The entries of the following table give the minimum direct gap, ionisation energy and electron affinity of 10 films with (11-20) faces, as computed with PBE in GPAW 26.7.0. The crystal structures were not relaxed with the method used for the properties but, in a preceding step, with LDA.

\begin{tabular}{lrrrrr}
\hline
crystal & crystal structure & film & minimum direct gap (eV) & ionisation energy (eV) & electron affinity (eV) \\
\hline
GaInTe2(11-20) & R-3m & 4.2 Å & 0.427 & 5.113 & 4.69 \\
LiBSe2(11-20) & P3m1 & 5.3 Å & 1.226 & 5.034 & 3.98 \\
Na2BrCl(11-20) & R-3m & 15.9 Å & 4.131 & 6.011 & 1.88 \\
BN(11-20) & wurtzite & 3.8 Å & 2.710 & 5.997 & 3.86 \\
LiZnSb(11-20) & P6\_3mc & 6.5 Å & 0.790 & 4.353 & 4.05 \\
HgZnTe2(11-20) & R3m & 6.6 Å & 1.232 & 4.956 & 3.72 \\
InCuPI(11-20) & R3m & 18.6 Å & 0.894 & 4.859 & 3.97 \\
Mg2ZnCdO4(11-20) & P3m1 & 8.2 Å & 1.647 & 5.572 & 3.92 \\
In3AsP2(11-20) & P3m1 & 8.3 Å & 1.313 & 5.021 & 3.73 \\
AlInAsP(11-20) & R3m & 10.1 Å & 1.339 & 5.071 & 4.19 \\
\hline
\end{tabular}

Sorting the crystals by minimum direct gap reveals a general tendency for the ionisation energy to be higher where the minimum direct gap is larger. A counterexample is provided by HgZnTe2(11-20), whose minimum direct gap of 1.232 eV is larger than the 0.427 eV of GaInTe2(11-20), while its ionisation energy of 4.956 eV is lower than that of GaInTe2(11-20), which is 5.113 eV. Separating the table into the 4 crystals that contain indium and the rest gives mean values of the minimum direct gap of 0.993 eV and 1.956 eV respectively. The minimum direct gap ranges from 0.427 eV for GaInTe2(11-20) to 4.131 eV for Na2BrCl(11-20).